The minimum direct gap, formation energy, volume per atom and effective hole mass of 6 crystals of space group Cmcm appear in the table that follows. They come from calculations with r2SCAN, carried out in the unnamed code.

| crystal | minimum direct gap (eV) | formation energy (eV/atom) | volume per atom (Å³) | hole mass (mₑ) |
|---|---|---|---|---|
| BiPO4 | 4.6 | −2.0862 | 13.4 | 0.7 |
| YBiSeO2 | 2.4 | −2.2092 | 18.0 | 0.6 |
| BaMgSO | 3.1 | −2.4944 | 20.5 | 0.8 |
| BaCdSO | 2.2 | −1.8461 | 21.8 | 0.7 |
| BiPS4 | 1.7 | −0.3054 | 26.3 | 1.3 |
| BiPSe4 | 0.6 | −0.1322 | 31.2 | 0.9 |

As a general tendency, where the volume per atom is larger, the minimum direct gap is smaller. Compare BaMgSO with YBiSeO2. The volume per atom of BaMgSO is larger (20.5 Å³ against 18.0 Å³), while its minimum direct gap is larger (3.1 eV against 2.4 eV).